# Calculated mean nearest-neighbour distance and surface energy of films that contain indium

The following table brings together 13 films that contain indium, with mean nearest-neighbour distance and surface energy for each, as calculated with MACE-MPA-0 in the program MACE 0.3.16.

\begin{tabular}{lrrrr}
\hline
crystal & crystal structure & film & mean nearest-neighbour distance (Å) & surface energy (J/m²) \\
\hline
AlGaIn2P4(010) & Cm & 4.0 Å & 2.3579 & 0.509 \\
Ga3InSb2AsP(010) & Cm & 6.3 Å & 2.4778 & 0.448 \\
In2Ag(10-11) & P-3m1 & 8.1 Å & 2.8468 & 0.465 \\
InSb2P3(11-20) & P-6m2 & 9.3 Å & 2.5048 & 0.025 \\
InN(110) & rock salt & 11.5 Å & 2.2981 & 1.441 \\
In5P3N2(11-20) & R3m & 5.8 Å & 2.2922 & 0.552 \\
GaIn3P4(010) & Cm & 8.2 Å & 2.4566 & 0.562 \\
Ga4InP5(11-20) & R3m & 7.8 Å & 2.3670 & 0.634 \\
ZnIn2Se4(101) & I-42m & 5.2 Å & 2.5617 & 0.326 \\
Al3In2Sb4As(11-20) & R3m & 4.4 Å & 2.6315 & 0.370 \\
In5Sb2AsP2(11-20) & R3m & 6.5 Å & 2.6339 & 0.416 \\
AlGaInSb3(11-20) & P3m1 & 6.7 Å & 2.6894 & 0.415 \\
Ga5InP6(010) & Cm & 11.7 Å & 2.3787 & 0.680 \\
\hline
\end{tabular}

In most cases, the crystals with the larger mean nearest-neighbour distance turn out to be the ones with the lower surface energy. The comparison between In2Ag(10-11) and InSb2P3(11-20) breaks the pattern. The mean nearest-neighbour distance is 2.8468 Å for In2Ag(10-11) and 2.5048 Å for InSb2P3(11-20), but the surface energy of In2Ag(10-11), 0.465 J/m², is higher than the 0.025 J/m² found for InSb2P3(11-20). The highest surface energy in the table belongs to InN(110), at 1.441 J/m², while InSb2P3(11-20) sits at the other end with 0.025 J/m². A near tie in mean nearest-neighbour distance (2.2981 Å for InN(110), 2.2922 Å for In5P3N2(11-20)) does not carry over to the surface energy, which is 1.441 J/m² for InN(110) and 0.552 J/m² for In5P3N2(11-20).